## Calculated values: elastic constant C12, Young's modulus and lattice parameter a of crystals with the bcc structure

The table lists elastic constant C12, Young's modulus and lattice parameter a for 13 crystals with the bcc structure. All values were calculated with PET-MAD-S 1.6 in UPET.

| crystal | C12 (GPa) | Young's modulus (GPa) | a (Å) |
|---|---|---|---|
| Cs | 0.37 | 2.90 | 6.1724 |
| K | 3.18 | 3.35 | 5.3224 |
| Ba | 6.02 | 15.68 | 5.0126 |
| Na | 7.75 | 9.02 | 4.2221 |
| Li | 11.06 | 11.94 | 3.4960 |
| Sr | 14.91 | 12.09 | 4.8127 |
| Ca | 17.94 | 21.85 | 4.4069 |
| Tl | 26.27 | 8.97 | 3.9380 |
| Mg | 35.26 | 43.51 | 3.5565 |
| Cr | 38.14 | 292.62 | 2.8391 |
| Bi | 53.52 | 30.73 | 3.9575 |
| V | 91.89 | 69.67 | 2.9980 |
| Mo | 106.32 | 256.10 | 3.1621 |

Most pairs of crystals follow one pattern. The one with the higher elastic constant C12 also has the higher Young's modulus. An exception is Tl. It has a higher elastic constant C12 than Ba (26.27 GPa and 6.02 GPa), yet a lower Young's modulus (8.97 GPa and 15.68 GPa). Of these crystals, Mo has the highest elastic constant C12, at 106.32 GPa. Cs has the lowest elastic constant C12, at 0.37 GPa.